**Computed density and volume per atom across crystals of space group P6_3/mmc**

Set: 6 crystals of space group P6_3/mmc. Quantities: density and volume per atom. Source: PBE calculations in VASP. Mean atomic mass comes from the formula, not from the calculations.

| crystal | mean atomic mass (u) | density (g/cm³) | volume per atom (Å³) |
|---|---|---|---|
| Er3RuC | 122.97 | 10.14 | 20.14 |
| Sb3Se | 111.06 | 6.92 | 26.66 |
| PbSe | 143.09 | 6.46 | 36.77 |
| TiB2 | 23.16 | 4.10 | 9.38 |
| GaSi3 | 38.49 | 4.08 | 15.69 |
| Na3ZrB | 34.20 | 2.40 | 23.70 |

In most cases, where the volume per atom is larger, the mean atomic mass is higher. Compare Sb3Se and Er3RuC. Sb3Se has the larger volume per atom, 26.66 Å³ against 20.14 Å³. Its mean atomic mass, 111.06 u, is still lower than the 122.97 u of Er3RuC. Of all entries, PbSe shows the largest volume per atom, 36.77 Å³. At the other end is TiB2, with 9.38 Å³.